# Calculated volume per atom and band gap of crystals that contain oxygen

For 15 crystals that contain oxygen, the table gives the volume per atom and band gap. These are calculated values, obtained with HSE06 in the unnamed plane-wave code. Note that the mean atomic mass comes from the formula alone, not from the calculations.

| crystal | structure | volume per atom (Å³) | band gap (eV) | mean atomic mass (u) |
|---|---|---|---|---|
| La2ScInO6 | R-3 | 13.61 | 6.01 | 53.4 |
| Ni3CuO4 | Fmmm | 9.97 | 0.00 | 38.0 |
| P2SeO2 | I4/mmm | 12.23 | 0.00 | 34.6 |
| La2GaAg3O6 | C2/m | 16.65 | 3.22 | 63.9 |
| CaGeO3 | R-3 | 11.56 | 5.83 | 32.1 |
| LaLuGa2O6 | R32 | 11.28 | 5.53 | 54.9 |
| WO3 | P6/mmm | 14.77 | 1.78 | 58.0 |
| ScSbO3 | R3m | 14.81 | 4.72 | 42.9 |
| CaO | rock salt | 13.81 | 5.31 | 28.0 |
| Ca2SiO4 | I4/mmm | 10.56 | 6.15 | 24.6 |
| ReO3 | ReO3 type | 12.95 | 0.00 | 58.6 |
| Ba2LaNbO6 | C2/m | 16.04 | 4.62 | 60.2 |
| TiSnO4 | I-4m2 | 12.51 | 4.01 | 38.4 |
| SiO2 | Pa-3 | 7.24 | 6.64 | 20.0 |
| ZrTi5O6 | P-62m | 10.46 | 0.00 | 35.5 |

The volume per atom is largest for La2GaAg3O6, with 16.65 Å³, and smallest for SiO2, with 7.24 Å³. If you sort the crystals by volume per atom, the mean atomic mass mostly increases along with it, though a few crystals break the pattern. One exception is CaO, with a volume per atom of 13.81 Å³ and a mean atomic mass of 28.0 u, compared with LaLuGa2O6, with a volume per atom of 11.28 Å³ and a mean atomic mass of 54.9 u. Its volume per atom is larger, but its mean atomic mass is lower. Comparing ScSbO3 with ReO3 gives a further exception. The volume per atom is larger for ScSbO3 (14.81 Å³ against 12.95 Å³), but the mean atomic mass of ScSbO3 is lower (42.9 u against 58.6 u). The crystals La2ScInO6 and CaO have nearly the same volume per atom, 13.61 Å³ and 13.81 Å³, but clearly different values of mean atomic mass, 53.4 u and 28.0 u. The mean volume per atom is 14.39 Å³ for the 4 crystals that contain lanthanum and 11.90 Å³ for all others.